### Distance to the site's neighbours and substitution energy across a set of nitrogen-doped crystals that contain carbon

For 8 nitrogen-doped crystals that contain carbon, we calculated the distance to the site's neighbours and substitution energy with SevenNet-l3i5, running SevenNet 0.13.0. Here is what came out.

| crystal | crystal structure | defect | mean distance to neighbours (Å) | substitution energy (eV) |
|---|---|---|---|---|
| TiSiC2 | P3m1 | N-doped, −1.5% biaxial strain in the (0001) plane, cell of 32 atoms | 1.966 | -3.348 |
| TiC | rock salt | N-doped, cell of 32 atoms | 2.175 | -2.076 |
| Zr2InC | P6_3/mmc | N-doped, cell of 32 atoms | 2.293 | -1.512 |
| VSi3C4 | P3m1 | N-doped, cell of 32 atoms | 1.933 | -1.202 |
| Ta2NbC3 | P-3m1 | N-doped, cell of 24 atoms | 2.283 | -0.769 |
| Mn3SnC | Pm-3m | N-doped, cell of 35 atoms | 1.931 | -0.563 |
| ThB2C | R-3m | N-doped, cell of 24 atoms | 1.567 | 1.079 |
| La6In2CO | P4/mmm | N-doped, cell of 40 atoms | 2.551 | 2.759 |

Put side by side, the distance to the site's neighbours and substitution energy values show no clear pattern. The distance to the site's neighbours is largest for N-doped La6In2CO and smallest for N-doped ThB2C, with values of 2.551 Å and 1.567 Å. With a distance to the site's neighbours of 1.966 Å for N-doped TiSiC2 and 1.931 Å for N-doped Mn3SnC, the two are close, yet the substitution energy is -3.348 eV for N-doped TiSiC2 and -0.563 eV for N-doped Mn3SnC.

The defect energies are for neutral defects, with atoms exchanged with the pure elements.